**The maximum atomic spin moment and degree of spin polarisation near the Fermi level of crystals of space group P6_3/mmc**

I ran LDA calculations in GPAW 26.7.0 for 12 crystals of space group P6_3/mmc, and the table gives the maximum atomic spin moment and degree of spin polarisation near the Fermi level that came out of them. The crystal structures used here had already been relaxed with PBEsol.

```
crystal  max. spin moment of an atom (μB)  degree of spin polarisation (%)
VPtSi                                0.07                              0.9
MnCrGe                               0.46                              2.8
CrNiGe                               1.45                              3.1
BaMnS3                               2.56                              9.4
MnNi2Sb                              3.38                             10.7
MnCoGe                               2.24                             16.2
Fe2Ge                                2.10                             43.4
CrGe                                 1.90                             58.3
Co                                   1.60                             60.9
Fe2Pb                                2.50                             61.2
BaVS3                                0.59                             80.3
BaFeO3                               1.67                             99.3
```

The degree of spin polarisation near the Fermi level ranges from 0.9 % for VPtSi to 99.3 % for BaFeO3. As far as this table goes, the maximum atomic spin moment does not follow the degree of spin polarisation near the Fermi level in any recognisable way. The mean degree of spin polarisation near the Fermi level is 9.8 % for the 4 crystals that contain manganese and 50.9 % for all other crystals here.